Selected crystals that contain barium: calculated formation energy and mean nearest-neighbour distance

Listed below are 10 crystals that contain barium with their formation energy and mean nearest-neighbour distance. All values were computed with PBEsol using VASP 6.6.1.

```
crystal	structure	formation energy (eV/atom)	mean nearest-neighbour distance (Å)
BaZrAl2O6	I-42m	-3.02	2.019
BaCaW2O8	I-4	-2.67	1.929
BaZrCuO4	I4mm	-2.36	2.088
Ba8S7O	P-3m1	-2.11	3.016
Ba2FeSnO6	Fm-3m	-2.11	2.143
Ba2ZrHfAg4O8	P-1	-2.03	2.102
Ba2Fe2H2Se2O	I4/mmm	-0.89	2.428
Ba2BiSb2	Immm	-0.86	3.310
BaSn2S3	Cmcm	-0.60	2.781
BaHg2P2	P-3m1	-0.44	2.734
```

A higher formation energy mostly goes with a larger mean nearest-neighbour distance in these crystals. Counter to this, Ba2Fe2H2Se2O combines a higher formation energy than Ba8S7O (-0.89 eV/atom against -2.11 eV/atom) with a smaller mean nearest-neighbour distance (2.428 Å against 3.016 Å). Another exception concerns BaHg2P2 and Ba2BiSb2. Although BaHg2P2 has a higher formation energy than Ba2BiSb2 (-0.44 eV/atom against -0.86 eV/atom), its mean nearest-neighbour distance is smaller: 2.734 Å against 3.310 Å. The mean nearest-neighbour distance is largest for Ba2BiSb2 and smallest for BaCaW2O8, at 3.310 Å and 1.929 Å respectively.